Calculated formation energy and lattice parameter a of crystals of the CsCl type

The table lists the formation energy and lattice parameter a of 7 crystals of the CsCl type, calculated with PET-MAD-S 1.6 in UPET 0.3.1.

```
crystal  formation energy (eV/atom)  a (Å)
GaBi                           0.27   3.70
InSe                          −0.21   3.60
LiIn                          −0.34   3.37
LiAu                          −0.54   3.11
RuSi                          −0.66   2.91
GaRh                          −0.74   3.00
TiRh                          −0.79   3.09
```

The lattice parameter a is usually larger where the formation energy is higher. The trend does not hold for RuSi and TiRh, among others: RuSi has the higher formation energy of the two (−0.66 eV/atom against −0.79 eV/atom) but a smaller lattice parameter a (2.91 Å against 3.09 Å). RuSi sits at the bottom of the lattice parameter a range with 2.91 Å, and GaBi at the top with 3.70 Å.